## Computed electron affinity and band gap for films with (11-20) faces

Below are calculated values for 6 films with (11-20) faces. The table gives the electron affinity and band gap, computed with PBEsol+D3 in SIESTA 5.4.2. All structures come from an earlier relaxation with r2SCAN.

| crystal | crystal structure | film | electron affinity (eV) | band gap (eV) |
|---|---|---|---|---|
| MgCdAsCl(11-20) | P3m1 | 6.6 Å | 4.3 | 0.667 |
| GaInAs2(11-20) | R3m | 10.4 Å | 4.0 | 0.874 |
| In2AsP(11-20) | R3m | 8.5 Å | 3.9 | 1.157 |
| Mg2Cd3Te5(11-20) | R3m | 6.9 Å | 3.5 | 1.970 |
| Zn3Hg2SeS4(11-20) | R3m | 5.9 Å | 4.0 | 2.029 |
| KBrO3(11-20) | R3m | 11.8 Å | 2.4 | 4.012 |

In general, a larger band gap goes with a smaller electron affinity. An exception to the trend: Zn3Hg2SeS4(11-20) has a larger band gap than In2AsP(11-20) (2.029 eV against 1.157 eV), but a larger electron affinity (4.0 eV against 3.9 eV). The mean band gap is 0.899 eV for the 3 crystals that contain arsenic, and 2.670 eV for the others. At the top of the range in band gap is KBrO3(11-20), with 4.012 eV. At the bottom is MgCdAsCl(11-20), with 0.667 eV.